The table below collects the calculated mean nearest-neighbour distance and surface energy of 14 films that contain phosphorus, obtained with PET-OMAD-S+D3(BJ) in UPET 0.3.1.

```
crystal           crystal structure    film  mean nearest-neighbour distance (Å)  surface energy (J/m²)
GaBPN(11-20)                    R3m   6.4 Å                                1.697                   1.84
BP(110)                 zinc blende  11.2 Å                                1.919                   2.71
GaP(11-20)                 wurtzite   3.8 Å                                2.286                   0.97
Al2Ga3P5(11-20)                 R3m   5.8 Å                                2.322                   1.27
AlP(110)                zinc blende   9.7 Å                                2.329                   1.31
AlGaInP3(11-20)                P3m1   4.0 Å                                2.329                   0.93
Al5AsP4(11-20)                  R3m   7.8 Å                                2.335                   1.23
AlGa2As2P(11-20)               P3m1   4.0 Å                                2.353                   0.89
Al2InP3(11-20)                 P3m1   5.9 Å                                2.360                   1.18
Ga3In2P5(11-20)                 R3m   5.9 Å                                2.379                   1.06
Al3Sb2P(100)                   Imm2   8.4 Å                                2.438                   0.92
In5SbP4(11-20)                  R3m   8.5 Å                                2.545                   0.82
In2AsP(11-20)                   R3m   6.3 Å                                2.554                   0.88
SrIn2P2(11-20)             P6_3/mmc   4.1 Å                                2.579                   0.95
```

Where the surface energy is higher, the mean nearest-neighbour distance is usually smaller. Against this tendency, Al2InP3(11-20) has a higher surface energy than AlGaInP3(11-20) (1.18 J/m² against 0.93 J/m²) but a larger mean nearest-neighbour distance (2.360 Å against 2.329 Å). Across the table, the mean nearest-neighbour distance is largest for SrIn2P2(11-20) (2.579 Å) and smallest for GaBPN(11-20) (1.697 Å).